Calculated band gap, maximum zone-centre phonon frequency without LO shift, volume per atom and density of crystals that contain oxygen

Below are the band gap, maximum zone-centre phonon frequency without LO shift, volume per atom and density of 6 crystals that contain oxygen. All values come from r2SCAN+D3(BJ)+SOC calculations run in the unnamed plane-wave code.

| crystal | band gap (eV) | max. phonon at Γ, no LO shift (cm⁻¹) | volume per atom (Å³) | density (g/cm³) |
|---|---|---|---|---|
| SiO2 (P4_2/mnm) | 6.637 | 966.9 | 7.7 | 4.30 |
| GeO2 (P4_2/mnm) | 2.606 | 864.3 | 9.2 | 6.27 |
| TiO2 (P4_2/mnm) | 2.228 | 821.5 | 10.3 | 4.28 |
| HfO2 (P4_2/mnm) | 4.544 | 807.8 | 12.5 | 9.34 |
| SnO2 (P4_2/mnm) | 1.852 | 771.9 | 12.0 | 6.95 |
| ZrHfO4 (P-4m2) | 4.853 | 665.4 | 11.1 | 8.33 |

The maximum zone-centre phonon frequency without LO shift is highest for SiO2 (966.9 cm⁻¹) and lowest for ZrHfO4 (665.4 cm⁻¹). The volume per atom and the maximum zone-centre phonon frequency without LO shift tend to move in opposite directions: a larger volume per atom usually goes with a lower maximum zone-centre phonon frequency without LO shift. HfO2 departs from this pattern relative to ZrHfO4. Its volume per atom is larger, 12.5 Å³ against 11.1 Å³, while its maximum zone-centre phonon frequency without LO shift is higher, 807.8 cm⁻¹ against 665.4 cm⁻¹. The maximum zone-centre phonon frequency without LO shift decreases steadily in the series SiO2 966.9 cm⁻¹, GeO2 864.3 cm⁻¹, SnO2 771.9 cm⁻¹.